# Calculated band gap and mean nearest-neighbour distance of crystals of space group I4/mmm that contain oxygen

I calculated band gap and mean nearest-neighbour distance for 9 crystals of space group I4/mmm that contain oxygen with MS2, using VASP. The results are collected in the table below.

| crystal | band gap (eV) | mean nearest-neighbour distance (Å) |
|---|---|---|
| K2SrSb2O7 | 0.9 | 2.1415 |
| As2SeO2 | 0.0 | 2.2832 |
| MgZn2O3 | 1.6 | 2.1150 |
| Sb2SeO2 | 0.0 | 2.4259 |
| P2SeO2 | 0.0 | 2.1838 |
| Ta2O5 | 1.8 | 1.9069 |
| K2SrTa2O7 | 2.3 | 2.1475 |
| Bi2SeO2 | 0.6 | 2.5086 |
| Nb2O5 | 1.2 | 1.9038 |

The largest mean nearest-neighbour distance in the table belongs to Bi2SeO2 (2.5086 Å), the smallest to Nb2O5 (1.9038 Å). Crystals with a larger band gap mostly have a smaller mean nearest-neighbour distance. K2SrTa2O7 and Nb2O5 are an exception. K2SrTa2O7 has the larger band gap (2.3 eV against 1.2 eV). Yet its mean nearest-neighbour distance is larger, at 2.1475 Å against 1.9038 Å. I record a further deviation for Bi2SeO2 relative to As2SeO2: the band gap of Bi2SeO2 (0.6 eV) is larger than that of As2SeO2 (0.0 eV), whereas the mean nearest-neighbour distance of Bi2SeO2 (2.5086 Å) is larger than that of As2SeO2 (2.2832 Å). Down the group, the mean nearest-neighbour distance grows from one member to the next: P2SeO2 2.1838 Å, As2SeO2 2.2832 Å, Sb2SeO2 2.4259 Å, Bi2SeO2 2.5086 Å.